# Calculated lattice parameter a, Poisson's ratio and elastic constant C11 for crystals with the zinc-blende structure

For 15 crystals with the zinc-blende structure, we calculated the lattice parameter a, Poisson's ratio and elastic constant C11 with PBEsol, running SIESTA. Here is what came out. The mean atomic mass needs no calculation, since the formula fixes it.

| crystal | a (Å) | Poisson's ratio | C11 (GPa) | mean atomic mass (u) |
|---|---|---|---|---|
| SiC | 4.38 | 0.1685 | 385.8 | 20.05 |
| AlN | 4.39 | 0.2537 | 282.6 | 20.49 |
| SnC | 5.07 | 0.2219 | 199.7 | 65.36 |
| CuS | 5.16 | 0.4390 | 101.7 | 47.80 |
| ZnS | 5.39 | 0.3191 | 85.5 | 48.72 |
| SiGe | 5.57 | 0.2141 | 141.2 | 50.36 |
| GaAs | 5.70 | 0.2451 | 108.9 | 72.32 |
| CuTe | 5.86 | 0.4724 | 68.9 | 95.57 |
| HgS | 5.89 | 0.4105 | 72.8 | 116.33 |
| InP | 5.91 | 0.2918 | 93.9 | 72.90 |
| MgSe | 5.98 | 0.3515 | 61.0 | 51.64 |
| HgSe | 6.10 | 0.3806 | 79.0 | 139.78 |
| GaSb | 6.15 | 0.2550 | 78.9 | 95.74 |
| AlSb | 6.19 | 0.2697 | 81.5 | 74.37 |
| InSb | 6.55 | 0.2982 | 62.8 | 118.29 |

On the whole, the Poisson's ratio goes down as the elastic constant C11 goes up, although some crystals may not fit the trend. CuS and GaSb go against this. The elastic constant C11 of CuS is higher (101.7 GPa versus 78.9 GPa), but its Poisson's ratio, 0.4390, is higher than the 0.2550 of GaSb. Likewise, HgSe has a higher elastic constant C11 than InSb (79.0 GPa and 62.8 GPa), while its Poisson's ratio is higher, with 0.3806 for HgSe and 0.2982 for InSb. The mean Poisson's ratio is 0.3895 among the 3 crystals that contain sulfur and 0.2852 among those that don't. Along AlSb 0.2697, GaSb 0.2550, InSb 0.2982, where only one element moves down its group, the Poisson's ratio shows no steady trend.